## Shear modulus and transverse speed of sound of crystals that contain magnesium

The shear modulus and transverse speed of sound given here for 13 crystals that contain magnesium were obtained by calculation, with rigid-ion Morse as the method and LAMMPS as the code.

| crystal | shear modulus (GPa) | transverse speed of sound (km/s) |
|---|---|---|
| MgCo2O3 (P3m1) | 32.2 | 2.71 |
| MgCo3O4 (Cm) | 32.6 | 2.67 |
| BaMg3O4 (Pm-3m) | 54.3 | 3.57 |
| MgCr4NiO8 (F-43m) | 73.4 | 3.94 |
| Mg3ZnSiGeO8 (P3m1) | 30.1 | 2.76 |
| MgZn5O6 (R3) | 37.4 | 2.66 |
| Mg2Co3O5 (Imm2) | 31.7 | 2.74 |
| MgZnAl4O8 (Cm) | 38.2 | 3.08 |
| MgZnO2 (P-4m2) | 33.8 | 2.82 |
| Mg3ZnGe4O12 (C2) | 42.7 | 3.08 |
| MgZnGeO4 (Cm) | 26.3 | 2.42 |
| Mg3ZnO4 (Pm-3m) | 103.5 | 4.82 |
| MgGe2O5 (P-1) | 62.6 | 3.57 |

- Among all entries, Mg3ZnO4 shows the highest shear modulus and MgZnGeO4 the lowest shear modulus, with values of 103.5 GPa and 26.3 GPa respectively.
- As a broad tendency, the crystals with a higher transverse speed of sound are also the ones with a higher shear modulus, though not in every case.
- Not every pair fits the tendency. The transverse speed of sound of Mg3ZnSiGeO8 (2.76 km/s) is higher than that of MgZn5O6 (2.66 km/s), but the shear modulus of Mg3ZnSiGeO8, 30.1 GPa, is lower than the 37.4 GPa found for MgZn5O6.
- Another case that does not follow the tendency involves Mg2Co3O5 and MgCo3O4. The transverse speed of sound of Mg2Co3O5 is higher (2.74 km/s against 2.67 km/s), but its shear modulus of 31.7 GPa is lower than that of MgCo3O4, which is 32.6 GPa.